**Change in volume per atom, distance to the site's neighbours and maximum atomic spin moment of manganese-doped crystals**

The table lists the change in volume per atom, distance to the site's neighbours and maximum atomic spin moment of 12 manganese-doped crystals. All values were calculated with PBE in Quantum ESPRESSO.

| crystal | crystal structure | defect | change in volume (%) | mean distance to neighbours (Å) | max. spin moment of an atom (μB) |
|---|---|---|---|---|---|
| CuAu7 | Fm-3m | Mn-doped, cell of 32 atoms | 0.5 | 2.9189 | 4.2 |
| Au | fcc | Mn-doped, cell of 27 atoms | -0.6 | 2.8962 | 4.3 |
| Tc | fcc | Mn-doped, cell of 27 atoms | -0.6 | 2.7198 | 2.1 |
| Al5CuWMo | P4/mmm | Mn-doped, cell of 32 atoms | -0.8 | 2.6632 | 1.8 |
| WSiGe | I4mm | Mn-doped, cell of 27 atoms | -0.9 | 2.6481 | 1.4 |
| NiCu | P4/mmm | Mn-doped, cell of 32 atoms | 0.2 | 2.5208 | 3.1 |
| FeCo | CsCl type | Mn-doped, cell of 32 atoms | 0.3 | 2.4858 | 3.1 |
| Fe7Co | Im-3m | Mn-doped, cell of 32 atoms | -0.3 | 2.4522 | 2.5 |
| Cd2HgSeS2 | P3m1 | Mn-doped, cell of 24 atoms | -1.6 | 2.4466 | 4.1 |
| LaFeSi | P4/nmm | Mn-doped, cell of 24 atoms | 0.6 | 2.4048 | 2.1 |
| Hf2TiC3 | P-3m1 | Mn-doped, cell of 24 atoms | -1.0 | 2.1992 | 2.4 |
| ScF3 | ReO3 type | Mn-doped, cell of 32 atoms | -1.6 | 1.9688 | 3.3 |

Knowing the maximum atomic spin moment of a crystal here says little about its distance to the site's neighbours. The maximum atomic spin moment ranges from 1.4 μB for Mn-doped WSiGe to 4.3 μB for Mn-doped Au.